Calculated maximum gap near the Fermi level and maximum atomic spin moment of point defects in crystals that contain oxygen

I calculated the maximum gap near the Fermi level and maximum atomic spin moment of 15 point defects in crystals that contain oxygen with r2SCAN+rVV10 in the unnamed code and list the results in the table below. The geometries come from an earlier relaxation with PBE, not from the method used for the properties.

```
crystal     crystal structure                                      defect  max. gap near the Fermi level (eV)  max. spin moment of an atom (μB)
Ni3SO6                     R3                   N-doped, cell of 40 atoms                                 0.6                              1.65
Ti2MnNiO6                  R3                Mn vacancy, cell of 39 atoms                                 0.6                              3.83
HfZnFe2O6                  R3                   N-doped, cell of 40 atoms                                 0.9                              3.79
MgZn3Cd2O6                 C2  Zn vacancy (site 1 of 2), cell of 35 atoms                                 1.0                              0.29
Na2FeO4                  Cmcm                                    8.33% Mg                                 1.1                              1.49
CaCrO4               I4_1/amd                 O vacancy, cell of 35 atoms                                 1.2                              1.30
SrFe2P4O14                P-1                  Mn-doped, cell of 42 atoms                                 1.4                              3.97
SiGeO4                 P2_1/c                  Cr-doped, cell of 48 atoms                                 1.5                              1.72
La2LuYO6                   Pm                   N-doped, cell of 40 atoms                                 2.4                              0.73
ZnSiO3                   C2/m                Si vacancy, cell of 29 atoms                                 2.5                              0.58
HfGeO4                 I4_1/a                  Bi-doped, cell of 24 atoms                                 2.5                              0.16
ZrTiPb2O6                Pmm2                  Bi-doped, cell of 30 atoms                                 2.8                              0.28
HfO2                   P2_1/c                  Bi-doped, cell of 24 atoms                                 3.4                              0.13
Na2CO3                   C2/m                  Al-doped, cell of 48 atoms                                 3.9                              0.13
LuYAl2O6                 Imm2                Al vacancy, cell of 39 atoms                                 4.8                              0.49
```

Crystals with a larger maximum atomic spin moment tend to have a smaller maximum gap near the Fermi level. An exception: Mn-doped SrFe2P4O14 has a larger maximum atomic spin moment than N-doped Ni3SO6 (3.97 μB against 1.65 μB), yet its maximum gap near the Fermi level of 1.4 eV is larger than the 0.6 eV of N-doped Ni3SO6. The mean maximum atomic spin moment is 3.08 μB for the 3 crystals that contain iron and 0.94 μB for those that do not.